The table below lists the density of states near the Fermi level and change in volume per atom of 10 hafnium-doped crystals. All values were calculated with PBEsol in VASP.

```
crystal	crystal structure	defect	DOS within 0.4 eV of the Fermi level (states/eV per atom)	change in volume (%)
TiTaW2	Pmmm	Hf-doped, cell of 32 atoms	1.1	0.49
LaIr2	cubic Laves	Hf-doped, cell of 24 atoms	0.7	-1.31
ScCo2Sn	Heusler	Hf-doped, cell of 32 atoms	0.5	0.33
TaAl3	Cmmm	Hf-doped, cell of 36 atoms	0.5	0.85
Nb3Ga2	P4/mbm	Hf-doped, cell of 30 atoms	0.4	0.62
ZrTiN2	R-3m	Hf-doped, cell of 28 atoms	0.4	-0.24
TaNbC2	P4/mmm	Hf-doped, cell of 32 atoms	0.3	0.58
TiNbC2	R-3m	Hf-doped, cell of 28 atoms	0.3	0.78
ZrTa2C3	P-3m1	Hf-doped, cell of 24 atoms	0.3	-0.34
Ta2NbN3	P-6	Hf-doped, cell of 36 atoms	0.1	0.33
```

Hf-doped TaAl3 had the largest change in volume per atom of all the crystals, 0.85 %, whereas the change in volume per atom of Hf-doped LaIr2 was the smallest, -1.31 %. No clear relation between density of states near the Fermi level and change in volume per atom could be seen in this table. The 4 crystals that contain niobium had a mean change in volume per atom of 0.58 %, while the mean for the remaining crystals was -0.04 %.